Maximum shift of a host atom and outward shift of the neighbours for a set of point defects in crystals that contain selenium

I calculated maximum shift of a host atom and outward shift of the neighbours for 10 point defects in crystals that contain selenium with PET-MAD-S 1.6+D3(BJ), using UPET. The results are collected in the table below.

| crystal | crystal structure | defect | max. shift of a host atom (Å) | mean outward shift of neighbours (Å) |
|---|---|---|---|---|
| WMoSe2S2 | P3m1 | Se vacancy (site 2 of 4), cell of 35 atoms | 0.04 | 0.039 |
| W2SeS3 | P3m1 | S vacancy (site 3 of 3), cell of 23 atoms | 0.06 | 0.034 |
| MoSeS | P-6m2 | Mo vacancy (next to 6 Se), cell of 23 atoms | 0.05 | -0.044 |
| Sb4Se3S3 | Pm | Sb vacancy (next to 3 S and 3 Se), cell of 39 atoms | 1.88 | -0.354 |
| KMo3Se3 | P6_3/m | K vacancy, cell of 27 atoms | 0.02 | -0.012 |
| Ga2In2Se3S | P3m1 | Ga vacancy (site 2 of 2), cell of 31 atoms | 1.20 | -0.586 |
| WSeS | P-6m2 | Se vacancy, cell of 23 atoms | 0.10 | -0.077 |
| Mo3Se2S4 | – | Se vacancy, sheet, cell of 35 atoms | 0.09 | 0.052 |
| WMoSe4 | P-6m2 | Mo vacancy, +0.75% biaxial strain in the (0001) plane, cell of 23 atoms | 0.04 | -0.043 |
| In2TeSe | P3m1 | In vacancy (site 3 of 4), cell of 31 atoms | 1.23 | -0.590 |

The outward shift of the neighbours and the maximum shift of a host atom tend to move in opposite directions: a larger outward shift of the neighbours usually comes with a smaller maximum shift of a host atom. The Se vacancy in Mo3Se2S4 and the Mo vacancy in WMoSe4 are an exception. The Se vacancy in Mo3Se2S4 has the larger outward shift of the neighbours (0.052 Å against -0.043 Å). Yet its maximum shift of a host atom is larger, at 0.09 Å against 0.04 Å. For the 5 crystals that contain molybdenum, the outward shift of the neighbours averages -0.002 Å. For all other crystals in the table it averages -0.315 Å. Of all the crystals, the Se vacancy in Mo3Se2S4 has the largest outward shift of the neighbours, at 0.052 Å, and the In vacancy in In2TeSe has the smallest, at -0.590 Å.